The table lists the band gap and mean nearest-neighbour distance of 6 crystals that contain oxygen, calculated with PBE+D3(BJ) in GPAW 26.7.0. The mean atomic mass in the table is not a calculated result but follows directly from the formula.

| crystal | mean atomic mass (u) | band gap (eV) | mean nearest-neighbour distance (Å) |
|---|---|---|---|
| ZrPbBr2O2 (P4mm) | 82 | 1.86 | 2.5004 |
| SbBrO (P4/nmm) | 73 | 1.52 | 2.5448 |
| PtSO (R3m) | 81 | 1.12 | 2.2097 |
| PdSO (R3m) | 51 | 0.58 | 2.1975 |
| GeO2 (fluorite) | 35 | 0.00 | 2.0760 |
| NiSO (R3m) | 36 | 0.00 | 2.0519 |

- The largest mean nearest-neighbour distance belongs to SbBrO, at 2.5448 Å, while NiSO has the smallest, at 2.0519 Å.
- The band gap and the mean nearest-neighbour distance tend to rise together: a larger band gap usually goes with a larger mean nearest-neighbour distance.
- An exception is ZrPbBr2O2, whose band gap of 1.86 eV is larger than that of SbBrO (1.52 eV), while its mean nearest-neighbour distance, 2.5004 Å, is smaller than that of SbBrO, 2.5448 Å.
- Each step down the group in the series NiSO 2.0519 Å, PdSO 2.1975 Å, PtSO 2.2097 Å leads to a higher mean nearest-neighbour distance.